**Films with (0001) faces: surface energy, mean nearest-neighbour distance and work function**

The table lists the surface energy, mean nearest-neighbour distance and work function of 6 films with (0001) faces. All values were calculated with r2SCAN in the unnamed code.

\begin{tabular}{lrrrrr}
\hline
crystal & crystal structure & film & surface energy (J/m²) & mean nearest-neighbour distance (Å) & work function (eV) \\
\hline
MgCuO3(0001) & R-3 & 18.2 Å & 0.841 & 1.91 & 7.725 \\
Al4CoIr2(0001) & R-3m & 6.6 Å & 1.671 & 2.47 & 4.437 \\
Ti(0001) & hcp & 4.6 Å & 2.080 & 2.65 & 4.318 \\
Te(0001) & P3\_221 & 17.9 Å & 0.472 & 2.77 & 4.822 \\
Ag(0001) & P6\_3/mmc & 16.5 Å & 0.895 & 2.89 & 4.365 \\
Na3Bi(0001) & P6\_3/mmc & 8.4 Å & 0.379 & 3.28 & 3.902 \\
\hline
\end{tabular}

There is an inverse tendency between work function and mean nearest-neighbour distance. Crystals with a larger work function mostly show a smaller mean nearest-neighbour distance. The trend does not hold for Te(0001) and Al4CoIr2(0001). Te(0001) has a larger work function than Al4CoIr2(0001) (4.822 eV and 4.437 eV). Its mean nearest-neighbour distance of 2.77 Å is still larger than the 2.47 Å of Al4CoIr2(0001). The mean nearest-neighbour distance of Na3Bi(0001) is the largest in this set, at 3.28 Å. At the other end, MgCuO3(0001) has a mean nearest-neighbour distance of 1.91 Å.